## Mean nearest-neighbour distance and band gap calculated for crystals of space group C2 that contain tin

For 20 crystals of space group C2 that contain tin, the mean nearest-neighbour distance and band gap were calculated with PBEsol using GPAW and are given below.

```
crystal	mean nearest-neighbour distance (Å)	band gap (eV)
Sn2Pb3Te3SeS	3.01	0.00
Sn2Pb4TeSeS4	2.91	0.00
AgAuSn3	2.76	0.00
In2CuAuSn6	2.76	0.00
Cu3AgHg2Sn2Te8	2.62	0.00
Ge4SnPb	2.61	0.00
Cd2CuAg3Sn2Se8	2.53	0.00
Zn4Ge2SnPbAs8	2.47	0.00
Cd2Cu2Ag2GeSnSe8	2.45	0.00
Zn2Sn2SbP3	2.43	0.29
Tl2CuAgSn4P8	2.43	0.00
Ge2SnS6	2.26	1.43
LiAg3Sn2H4	1.81	0.00
Si2Ge3SnN8	1.79	1.86
SiGeSn2O8	1.75	2.65
Si2GeSnO8	1.68	3.40
Si3SnO8	1.66	3.53
Si6GeSnO16	1.65	3.93
Si2SnCO8	1.56	3.02
SnC3O8	1.42	2.96
```

In general, the mean nearest-neighbour distance is smaller where the band gap is larger. Si3SnO8 does not follow this tendency: its band gap is larger than that of SnC3O8 (3.53 eV compared with 2.96 eV), yet its mean nearest-neighbour distance is larger (1.66 Å compared with 1.42 Å).

These calculations do not show whether all of these crystals can be made, and some exist only on paper.